The surface energy, mean nearest-neighbour distance, work function and density of states near the Fermi level of 8 films with (11-20) faces were calculated with PBE, using VASP, and are given in the table.

```
crystal         crystal structure   film  surface energy (J/m²)  mean nearest-neighbour distance (Å)  work function (eV)  DOS within 0.2 eV of the Fermi level (states/eV per atom)
Ti2SnC(11-20)            P6_3/mmc  4.8 Å                  1.963                               2.2504                3.46                                                       0.50
AlCu(11-20)                  R-3m  5.6 Å                  1.127                               2.4988                4.01                                                       0.41
Be(11-20)                     hcp  6.8 Å                  2.102                               2.1474                4.01                                                       0.12
PdBi(11-20)             NiAs type  6.5 Å                  0.717                               2.8026                4.35                                                       0.82
InNiCu(11-20)                P3m1  8.7 Å                  0.949                               2.5643                4.38                                                       0.59
NiRu(11-20)                  R-3m  5.2 Å                  2.535                               2.4756                4.55                                                       2.16
CoNiSi4(11-20)               R-3m  5.7 Å                  1.568                               2.3135                4.88                                                       0.58
Pt(11-20)                     hcp  8.3 Å                  1.802                               2.6334                5.29                                                       2.15
```

NiRu(11-20) has the highest density of states near the Fermi level at 2.16 states/eV per atom. Be(11-20) has the lowest density of states near the Fermi level at 0.12 states/eV per atom. On the whole, work function follows density of states near the Fermi level: the higher the density of states near the Fermi level, the larger the work function, with exceptions. PdBi(11-20) and CoNiSi4(11-20) go against this: PdBi(11-20) has the higher density of states near the Fermi level (0.82 states/eV per atom against 0.58 states/eV per atom) but the smaller work function (4.35 eV against 4.88 eV).